This table collects ionisation energy, band gap and mean nearest-neighbour distance for 13 films that contain bismuth, all obtained from PBEsol calculations in VASP.

| crystal | crystal structure | film | ionisation energy (eV) | band gap (eV) | mean nearest-neighbour distance (Å) |
|---|---|---|---|---|---|
| BaSrBi(100) | Imm2 | 5.1 Å | 2.2 | 0.2 | 3.3916 |
| Ca4Bi2O(100) | I4/mmm | 4.7 Å | 3.3 | 0.7 | 2.6385 |
| LaNiBi(110) | half-Heusler | 9.4 Å | 3.4 | 0.4 | 2.6454 |
| BiSbTe(11-20) | P3m1 | 6.6 Å | 4.4 | 0.4 | 2.9194 |
| Mg5Si5Bi2As8(11-20) | – | 10 Å, Bi at the surface | 4.4 | 0.2 | 2.4106 |
| Bi2O3(0001) | R-3c | 4.6 Å | 4.6 | 1.9 | 2.1521 |
| Al2BiAs(11-20) | P3m1 | 6.4 Å | 4.7 | 0.2 | 2.5199 |
| CdSnBiSb(11-20) | R3m | 4.7 Å | 4.7 | 0.6 | 2.7741 |
| CdBiS2Cl(001) | Pnma | 12.5 Å | 5.1 | 1.0 | 2.5591 |
| AlBiO3(11-20) | R3c | 10.7 Å | 6.0 | 2.2 | 1.9442 |
| BiSI(010) | Pnma | 8.3 Å | 6.0 | 1.9 | 2.6881 |
| CdBiS2Br(010) | C2/m | 8.0 Å | 6.2 | 1.9 | 2.6016 |
| BiPO4(001) | Cmcm | 7.2 Å | 7.2 | 4.0 | 1.6730 |

Averaged over the 4 crystals that contain oxygen, the band gap is 2.2 eV. Over the remaining crystals it is 0.8 eV. Sorting by band gap shows a tendency: a larger band gap is usually paired with a higher ionisation energy. Ca4Bi2O(100) departs from the tendency relative to Al2BiAs(11-20): a larger band gap (0.7 eV against 0.2 eV) with a lower ionisation energy (3.3 eV against 4.7 eV).